**Comparing ionisation energy, surface energy relative to the bulk and H2, minimum direct gap and electron affinity across films with (110) faces that contain germanium**

The table below gives the ionisation energy, surface energy relative to the bulk and H2, minimum direct gap and electron affinity for 6 films with (110) faces that contain germanium. All numbers come from PBEsol calculations run in VASP 6.6.1.

| crystal | crystal structure | film | ionisation energy (eV) | surface energy against bulk and H2 (J/m²) | minimum direct gap (eV) | electron affinity (eV) |
|---|---|---|---|---|---|---|
| SiGe(110) | zinc blende | 3.9 Å, H-capped | 5.0 | 0.228 | 2.091 | 2.9 |
| SiGe7(110) | C2/m | 13.0 Å, H-capped | 4.4 | 0.277 | 0.493 | 3.9 |
| Si3Ge(110) | Pmn2_1 | 10.4 Å, H-capped | 4.9 | 0.283 | 1.501 | 3.7 |
| Ge(110) | Ia-3 | 4.9 Å, H-capped | 4.8 | 0.318 | 1.477 | 3.5 |
| SiGe3(110) | C2/m | 11.4 Å, H-capped | 4.5 | 0.326 | 1.001 | 3.5 |
| GeSn(110) | zinc blende | 4.3 Å, H-capped | 4.9 | 0.398 | 1.806 | 3.4 |

When the ionisation energy is higher, the minimum direct gap is usually larger too. The ionisation energy ranges from 4.4 eV for SiGe7(110) to 5.0 eV for SiGe(110).